## Work function and density of states near the Fermi level across films with (001) faces

Using SIESTA at the AM05 level, we have calculated the work function and density of states near the Fermi level of 7 films with (001) faces, and the table below sets them side by side. All crystal structures had first been relaxed with PBEsol, and the calculations were then carried out on those structures.

```
crystal         crystal structure                    film  work function (eV)  DOS within 0.2 eV of the Fermi level (states/eV per atom)
Sr5Si8Ge2(001)                  –  8 Å, Ge at the surface                 3.3                                                      0.614
TiSi2(001)                   Fddd                   6.4 Å                 3.6                                                      0.865
Fe(001)                       bcc                   7.0 Å                 3.6                                                      1.190
Al4Ni3(001)                  C2/m                   9.0 Å                 4.2                                                      0.555
NiSi(001)                    Pnma                   8.3 Å                 4.3                                                      0.430
Al2CuPt(001)                 P2_1                   9.6 Å                 4.3                                                      0.311
CoNiSi2(001)                 P2_1                   4.4 Å                 4.6                                                      0.579
```

In most cases, a crystal with a larger work function has a lower density of states near the Fermi level, though this should be read as a tendency rather than a strict rule. Looking closely, Fe(001) and Sr5Si8Ge2(001) do not fit the pattern. The work function is 3.6 eV for Fe(001) and 3.3 eV for Sr5Si8Ge2(001), while the density of states near the Fermi level is 1.190 states/eV per atom for Fe(001) and 0.614 states/eV per atom for Sr5Si8Ge2(001), so the density of states near the Fermi level of Fe(001) is higher.